Below are mean nearest-neighbour distance, electron affinity, minimum direct gap and ionisation energy of 9 single layers, calculated with WC using GPAW 26.7.0.

```
crystal     mean nearest-neighbour distance (Å)  electron affinity (eV)  minimum direct gap (eV)  ionisation energy (eV)
K2O                                       2.605                   1.011                      0.9                    1.67
Cs2O                                      2.824                   1.008                      1.4                    1.86
Sn2SeS                                    2.619                   3.423                      0.8                    4.25
Tl2Se                                     2.984                   3.304                      1.5                    4.35
Tl2S                                      2.871                   3.488                      1.5                    4.74
Tl2O                                      2.513                   4.177                      0.7                    4.87
PdSe2                                     2.408                   4.011                      1.5                    5.43
GeO                                       2.071                   3.506                      2.1                    5.57
Ga6TeSe3S2                                2.431                   3.634                      2.3                    5.83
```

Where the electron affinity is larger, the ionisation energy is mostly higher as well. An exception: Tl2O has a larger electron affinity than GeO (4.177 eV, 3.506 eV), and still its ionisation energy is lower (4.87 eV, 5.57 eV). The highest ionisation energy belongs to Ga6TeSe3S2 (5.83 eV) and the lowest to K2O (1.67 eV).